Below are calculated values of the longitudinal speed of sound and density for 8 crystals of space group Immm, obtained with SevenNet-0+D3(BJ) in SevenNet.

| crystal | longitudinal speed of sound (km/s) | density (g/cm³) |
|---|---|---|
| HfTi2SiO8 | 7.81 | 5.780 |
| Al2InN3 | 7.79 | 5.956 |
| Sc2InN3 | 7.43 | 5.867 |
| Zr2HfSiO8 | 7.14 | 6.157 |
| Ga2InN3 | 6.53 | 7.600 |
| Hf2TiSnO8 | 6.49 | 7.497 |
| Y2InN3 | 6.17 | 6.630 |
| Lu2InN3 | 5.01 | 10.756 |

There is a general tendency for the density to be lower where the longitudinal speed of sound is higher. Ga2InN3 and Y2InN3 run against this tendency. Although the longitudinal speed of sound of Ga2InN3 is higher, 6.53 km/s as against 6.17 km/s, its density (7.600 g/cm³) is higher than that of Y2InN3 (6.630 g/cm³).